# Calculated distance to the site's neighbours and maximum gap near the Fermi level of point defects in crystals that contain oxygen

Shown below are 10 point defects in crystals that contain oxygen with their distance to the site's neighbours and maximum gap near the Fermi level. All values were calculated with PBE+D3(BJ) using VASP.

| crystal | crystal structure | defect | mean distance to neighbours (Å) | max. gap near the Fermi level (eV) |
|---|---|---|---|---|
| V2O5 | Pmmn | 10% N | 1.68 | 0.391 |
| HgO | P3_221 | N-doped, −0.75% biaxial strain in the (0001) plane, cell of 24 atoms | 2.08 | 0.470 |
| SnPbO2 | P4/nmm | 12.5% N, +1.6% biaxial strain in the (001) plane | 2.29 | 0.570 |
| VAsO5 | Pmn2_1 | Mo-doped, cell of 28 atoms | 1.91 | 0.681 |
| MgAl2SiO6 | P-3m1 | Au-doped, cell of 40 atoms | 2.22 | 1.105 |
| MgZnO2 | Pmma | Al-doped, cell of 32 atoms | 1.89 | 1.495 |
| CdH2O2 | P-3m1 | Bi-doped, cell of 45 atoms | 2.39 | 1.794 |
| ZrSnO4 | P-3m1 | Cl-doped, cell of 24 atoms | 2.69 | 1.899 |
| YIO | P4/nmm | Se-doped, cell of 24 atoms | 3.71 | 3.116 |
| HfO2 | CdI2 type | Se-doped, cell of 27 atoms | 2.65 | 3.344 |

Of the crystals in the table, Se-doped YIO has the largest distance to the site's neighbours at 3.71 Å, and V2O5 with 10% N has the smallest, at 1.68 Å. The maximum gap near the Fermi level generally follows the distance to the site's neighbours. A larger distance to the site's neighbours usually comes with a larger maximum gap near the Fermi level, though not in every case. SnPbO2 with 12.5% N and Al-doped MgZnO2 go against this tendency. The distance to the site's neighbours of SnPbO2 with 12.5% N is larger (2.29 Å against 1.89 Å), while its maximum gap near the Fermi level is smaller: 0.570 eV against 1.495 eV. With 2.69 Å and 2.65 Å, Cl-doped ZrSnO4 and Se-doped HfO2 are nearly matched in distance to the site's neighbours. In maximum gap near the Fermi level, however, they differ clearly: 1.899 eV for Cl-doped ZrSnO4 and 3.344 eV for Se-doped HfO2.